# Calculated density of states near the Fermi level, mean nearest-neighbour distance and formation energy of crystals that contain silicon

For 8 crystals that contain silicon, density of states near the Fermi level, mean nearest-neighbour distance and formation energy were calculated with rev-vdW-DF2 in CP2K 2026.2 and are tabulated below. Only the mean atomic mass is not a calculated quantity, as it is set by the formula.

| crystal | structure | DOS within 0.2 eV of the Fermi level (states/eV per atom) | mean nearest-neighbour distance (Å) | formation energy (eV/atom) | mean atomic mass (u) |
|---|---|---|---|---|---|
| Pt6Si2Ge | P-6 | 0.21 | 2.48 | −0.466 | 144.4 |
| TaSiSb | P4/nmm | 0.25 | 2.72 | −0.234 | 110.3 |
| SiSnPbC | R3m | 0.38 | 2.28 | 0.226 | 91.5 |
| PtSiSnC | P3m1 | 0.33 | 2.16 | 0.232 | 88.5 |
| HfSiSnC | R3m | 0.55 | 2.23 | 0.270 | 84.3 |
| Si2SnC3 | Imm2 | 0.27 | 1.84 | 0.625 | 35.2 |
| Si2GeC2 | R3m | 0.12 | 1.97 | 0.262 | 30.6 |
| SiC | WC type | 0.28 | 2.09 | 1.124 | 20.0 |

- Values of formation energy run from −0.466 eV/atom (Pt6Si2Ge) up to 1.124 eV/atom (SiC).
- A higher formation energy mostly goes with a lower mean atomic mass.
- One case against the tendency is HfSiSnC versus Si2GeC2: formation energy 0.270 eV/atom against 0.262 eV/atom, but mean atomic mass 84.3 u against 30.6 u, so the mean atomic mass of HfSiSnC is higher.